This entry records density, shear modulus and minimum optical phonon frequency of 18 crystals of space group P6_3/mmc. The values were calculated with PET-OMAD-S, using UPET.

| crystal | density (g/cm³) | shear modulus (GPa) | min. optical phonon at Γ (cm⁻¹) |
|---|---|---|---|
| LiNbO2 | 5.8 | 106.3 | 69 |
| SrMg2 | 2.5 | 12.6 | 55 |
| AlInO3 | 5.8 | 90.6 | 92 |
| V4InC3 | 6.8 | 122.1 | 57 |
| ScOs2 | 14.5 | 66.7 | 73 |
| Hf2SN2 | 10.0 | 76.0 | 51 |
| LiNbS2 | 4.4 | 53.2 | 58 |
| SrAuSb | 8.3 | 30.8 | 29 |
| Hf4AlN3 | 12.1 | 113.9 | 36 |
| Ti2Al3C4 | 3.9 | 141.2 | 88 |
| GaSn2N | 7.1 | 20.5 | 23 |
| Mg3Pt2 | 7.8 | 21.3 | 44 |
| SrAgP | 5.6 | 39.2 | 78 |
| Li2CuAs | 4.3 | 38.4 | −77 |
| Ag3Pt | 13.4 | 47.6 | 73 |
| AlW4C3 | 14.0 | 99.6 | 32 |
| KNa2 | 1.0 | 1.6 | 32 |
| Mg2HgPt | 9.6 | 15.4 | −26 |

The density ranged from 1.0 g/cm³ for KNa2 to 14.5 g/cm³ for ScOs2. The data gave no sign of a clear link between density and shear modulus.

The phonon frequencies in the table were recorded with imaginary modes given as negative values. A negative value therefore indicated that the structure was unstable in this form.